For 8 crystals of space group R3m that contain oxygen, we compute the Debye temperature and birefringence with PBEsol, using VASP, and collect the results in the table below.

| crystal | elastic Debye temperature (K) | birefringence, extraordinary less ordinary index |
|---|---|---|
| K2IBrO6 | 257.7 | -0.15 |
| YAlO3 | 606.9 | -0.07 |
| TlNO3 | 128.7 | -0.32 |
| Cs2CdSeSO6 | 245.1 | -0.14 |
| KBrO3 | 270.1 | -0.14 |
| Rb2IBrO6 | 235.2 | -0.15 |
| AlGaO3 | 706.2 | -0.10 |
| ScZnAlO4 | 414.9 | -0.01 |

The Debye temperature and the birefringence mostly rise together: a higher Debye temperature usually comes with a higher birefringence. The trend breaks for AlGaO3 and ScZnAlO4. Although the Debye temperature of AlGaO3 is higher (706.2 K, compared with 414.9 K for ScZnAlO4), the birefringence of AlGaO3 is lower (-0.10, compared with -0.01). AlGaO3 has the highest Debye temperature in the table (706.2 K), and TlNO3 has the lowest Debye temperature (128.7 K).